# Properties of crystals of space group P-42m that contain sulfur: formation energy, band gap and lattice parameter a

The table lists the formation energy, band gap and lattice parameter a of 9 crystals of space group P-42m that contain sulfur, as calculated with PBEsol in VASP 6.6.1.

\begin{tabular}{lrrr}
\hline
crystal & formation energy (eV/atom) & band gap (eV) & a (Å) \\
\hline
NaCaYCu2S4 & -1.0275 & 1.25 & 5.81 \\
Zn4TeSeS2 & -0.6301 & 1.07 & 5.61 \\
Zn4TeSe2S & -0.6038 & 1.00 & 5.68 \\
Zn4Te2SeS & -0.5268 & 0.91 & 5.80 \\
Cd4TeSe2S & -0.5099 & 0.43 & 6.12 \\
Ag8SO3 & -0.0556 & 0.25 & 4.72 \\
FeCu3Se2S2 & -0.2484 & 0.00 & 5.34 \\
ZnCdCu4Sn2S8 & -0.4573 & 0.00 & 5.45 \\
Hg4TeSe2S & -0.1647 & 0.00 & 6.18 \\
\hline
\end{tabular}

At the top of the range in formation energy stands Ag8SO3 with -0.0556 eV/atom. At the bottom stands NaCaYCu2S4 with -1.0275 eV/atom. In general, the formation energy is lower where the band gap is larger. An exception is seen for Ag8SO3 and FeCu3Se2S2: Ag8SO3 has the larger band gap of the two (0.25 eV against 0.00 eV), yet its formation energy is higher (-0.0556 eV/atom against -0.2484 eV/atom).